For 7 germanium-doped crystals that contain sulfur, the change in volume per atom, maximum gap near the Fermi level and distance to the site's neighbours were calculated with r2SCAN+D3(BJ)-ATM in the unnamed plane-wave code. The results are given in the following table.

```
crystal    crystal structure                      defect  change in volume (%)  max. gap near the Fermi level (eV)  mean distance to neighbours (Å)
ZnCu2SiS4             Pmn2_1  Ge-doped, cell of 32 atoms                   0.9                                 1.5                           2.2356
SrCu2SiS4              I-42m  Ge-doped, cell of 32 atoms                   0.8                                 1.4                           2.2058
SiS2                  P2_1/c  Ge-doped, cell of 36 atoms                   0.6                                 3.3                           2.2217
GaS                 P6_3/mmc  Ge-doped, cell of 32 atoms                  -0.1                                 0.6                           2.3225
Al4Se3S                 P3m1  Ge-doped, cell of 32 atoms                  -0.3                                 1.2                           2.4997
BiAs2S4                   P1  Ge-doped, cell of 28 atoms                  -0.7                                 0.9                           2.4676
InS                     Pnnm  Ge-doped, cell of 32 atoms                  -1.3                                 0.8                           2.5251
```

The data indicate that maximum gap near the Fermi level and change in volume per atom tend to increase together. A larger maximum gap near the Fermi level is mostly accompanied by a larger change in volume per atom. The tendency is not followed by Ge-doped BiAs2S4 and Ge-doped GaS. Here Ge-doped BiAs2S4 has the larger maximum gap near the Fermi level, 0.9 eV compared with 0.6 eV, while its change in volume per atom of -0.7 % is smaller than the value of -0.1 % for Ge-doped GaS. Of the crystals in the table, Ge-doped SiS2 has the largest maximum gap near the Fermi level, at 3.3 eV, and Ge-doped GaS has the smallest, at 0.6 eV. For the 3 crystals in the table that contain silicon, the mean maximum gap near the Fermi level amounts to 2.1 eV. The remaining crystals average 0.9 eV.